**Calculated surface energy, mean nearest-neighbour distance and density of states near the Fermi level of films that contain lead**

The table below lists the surface energy, mean nearest-neighbour distance and density of states near the Fermi level of 8 films that contain lead, as I calculated them with PBE in VASP 6.6.1.

| crystal | crystal structure | film | surface energy (J/m²) | mean nearest-neighbour distance (Å) | DOS within 0.2 eV of the Fermi level (states/eV per atom) |
|---|---|---|---|---|---|
| BaPb(010) | Cmcm | 19.4 Å | 0.23 | 3.4396 | 0.4 |
| InPb(11-20) | R-3m | 3.5 Å | 0.39 | 3.2372 | 0.7 |
| AgPb(110) | CsCl type | 10.3 Å | 0.40 | 3.0979 | 0.5 |
| InPbTe2(11-20) | R-3m | 9.0 Å | 0.18 | 3.0066 | 0.2 |
| LaAl2Pb2(10-11) | P-3m1 | 3.6 Å | 0.57 | 2.9552 | 0.9 |
| HgPtPb4(100) | I422 | 11.3 Å | 0.31 | 2.9465 | 0.5 |
| CaTiBePb2(100) | P4/nmm | 4.5 Å | 0.67 | 2.7230 | 0.6 |
| GaIr2Pb(11-20) | P-6m2 | 3.9 Å | 0.80 | 2.5342 | 0.9 |

I find that a higher density of states near the Fermi level usually goes with a higher surface energy here. One deviation concerns InPb(11-20) and AgPb(110): with 0.7 states/eV per atom against 0.5 states/eV per atom, InPb(11-20) has the higher density of states near the Fermi level, yet its surface energy, 0.39 J/m², is lower than the 0.40 J/m² of AgPb(110).